Below are effective hole mass and band gap of 6 crystals that contain selenium, calculated with MS2 using VASP 6.6.1. Before these calculations, all structures had been relaxed with r2SCAN+rVV10. The column of mean atomic mass is taken from the formulas alone. Such calculations leave open whether all of these crystals can be made, since some exist only on paper.

| crystal | structure | hole mass (mₑ) | mean atomic mass (u) | band gap (eV) |
|---|---|---|---|---|
| Pb4TeSe2S | Pm | 0.2 | 143 | 0.40 |
| Sn4TeSe2S | Pm | 0.8 | 99 | 0.49 |
| SnSe | Pnma | 0.3 | 99 | 0.70 |
| Ge4TeSe2S | Pm | 1.0 | 76 | 0.81 |
| GeSnSeS | P2_1/m | 0.3 | 76 | 0.89 |
| Se2C | Pa-3 | 1.2 | 57 | 2.56 |

The effective hole mass is largest for Se2C and smallest for Pb4TeSe2S, at 1.2 mₑ and 0.2 mₑ respectively. As a rule, the entries with a larger effective hole mass are those with a lower mean atomic mass. The trend does not hold for Sn4TeSe2S and GeSnSeS. Although the effective hole mass of Sn4TeSe2S is larger (0.8 mₑ versus 0.3 mₑ), its mean atomic mass is higher (99 u versus 76 u). In Ge4TeSe2S 1.0 mₑ, Sn4TeSe2S 0.8 mₑ, Pb4TeSe2S 0.2 mₑ, only one element changes, going down a group, and the effective hole mass decreases every time.